# Minimum optical phonon frequency and Debye temperature for crystals of space group I4/mmm that contain nitrogen

We calculated the minimum optical phonon frequency and Debye temperature of 12 crystals of space group I4/mmm that contain nitrogen. The method was PET-OMAD-S, and the program was UPET. The results are in the table.

```
crystal    min. optical phonon at Γ (cm⁻¹)  elastic Debye temperature (K)
HfTi2CN2                             172.3                            675
Sc3InN4                              169.1                            717
YSc2N3                               166.8                            769
Ca2ZnN2                              154.3                            452
Zr2HfCN2                             150.0                            575
Sc2AlN3                              145.6                            941
YSc2InN4                             142.4                            636
Zr2HfN3                              136.7                            566
Y2Sc2InN5                             98.8                            641
Sc4AlN5                               82.6                            924
Y2Sc2GaN5                           -186.4                            673
Y2Sc2AlN5                           -225.7                            748
```

Knowing the minimum optical phonon frequency did not help to predict the Debye temperature here. The two were not clearly related. We followed one group downward: Y2Sc2AlN5 -225.7 cm⁻¹, Y2Sc2GaN5 -186.4 cm⁻¹, Y2Sc2InN5 98.8 cm⁻¹. The minimum optical phonon frequency grew at each step.

The minimum optical phonon frequency was highest for HfTi2CN2 (172.3 cm⁻¹) and lowest for Y2Sc2AlN5 (-225.7 cm⁻¹). Among the crystals that contain yttrium, 5 in all, the minimum optical phonon frequency averaged -0.8 cm⁻¹. The remaining crystals averaged 144.4 cm⁻¹. The table listed imaginary frequencies as negative numbers. So each negative entry pointed to an instability. The structure was not stable in this form.